### Computed minimum optical phonon frequency and minimum direct gap across crystals of three elements

Calculations with PBE in VASP gave the minimum optical phonon frequency and minimum direct gap of 10 crystals of three elements, which are listed here.

| crystal | min. optical phonon at Γ (cm⁻¹) | minimum direct gap (eV) |
|---|---|---|
| SiGeO4 (I4_1md) | 189.59 | 2.68 |
| AuHO2 (Pmn2_1) | 14.76 | 1.74 |
| ZnCdTe2 (Pmn2_1) | 30.36 | 0.72 |
| LiHF2 (R-3m) | 152.96 | 8.27 |
| LuTlO2 (R-3m) | 21.67 | 1.44 |
| YGaN2 (I4_1/amd) | -236.43 | 1.66 |
| Li7AgO4 (P-43m) | -73.09 | 2.53 |
| LiNO3 (R3m) | -137.16 | 2.55 |
| MgCdO2 (P3m1) | 94.63 | 0.81 |
| Pb2SeS (P3m1) | 39.91 | 1.27 |

LiHF2 shows the largest minimum direct gap, 8.27 eV, while ZnCdTe2 shows the smallest minimum direct gap, 0.72 eV. The minimum optical phonon frequency varies without clear dependence on the minimum direct gap in this table. The 3 crystals that contain lithium have a mean minimum direct gap of 4.45 eV, the others one of 1.47 eV. Imaginary phonon frequencies appear in the table as negative values. Their presence means that the structure is not stable in this form.